Band gaps of crystals that contain cadmium

For 10 crystals that contain cadmium, the band gaps were calculated with PBE using GPAW, and the results are collected in the table below. The crystal structures had been relaxed with PBEsol before these calculations were carried out. The mean atomic mass is not a result of the calculations. It follows directly from the chemical formula.

```json
[
  {"crystal": "Sc4ZnCdO8", "structure": "R3m", "band gap (eV)": 3.351, "mean atomic mass (u)": 34.69},
  {"crystal": "MgCdO2", "structure": "P4/mmm", "band gap (eV)": 0.415, "mean atomic mass (u)": 42.18},
  {"crystal": "Nb2ZnCdS7", "structure": "C2", "band gap (eV)": 0.676, "mean atomic mass (u)": 53.46},
  {"crystal": "YTiCdSi2", "structure": "P3m1", "band gap (eV)": 0.000, "mean atomic mass (u)": 61.07},
  {"crystal": "CdBiBrO2", "structure": "P2_1/m", "band gap (eV)": 2.621, "mean atomic mass (u)": 86.66},
  {"crystal": "CdSe2", "structure": "Pa-3", "band gap (eV)": 0.638, "mean atomic mass (u)": 90.12},
  {"crystal": "MnBe3CdAu3", "structure": "R3", "band gap (eV)": 0.000, "mean atomic mass (u)": 98.16},
  {"crystal": "Mn2CdPtSb2", "structure": "Cm", "band gap (eV)": 0.000, "mean atomic mass (u)": 110.15},
  {"crystal": "CdPbTe2", "structure": "R-3m", "band gap (eV)": 0.000, "mean atomic mass (u)": 143.70},
  {"crystal": "CdAu", "structure": "Pmma", "band gap (eV)": 0.000, "mean atomic mass (u)": 154.69}
]
```

For the 3 crystals that contain oxygen, the mean band gap comes to 2.129 eV. For all other crystals it is 0.188 eV. The mean atomic mass and the band gap broadly move in opposite directions. A crystal with a higher mean atomic mass will usually have a smaller band gap, though not always. Compare CdBiBrO2 with MgCdO2: CdBiBrO2 has the higher mean atomic mass (86.66 u against 42.18 u) but the larger band gap (2.621 eV against 0.415 eV).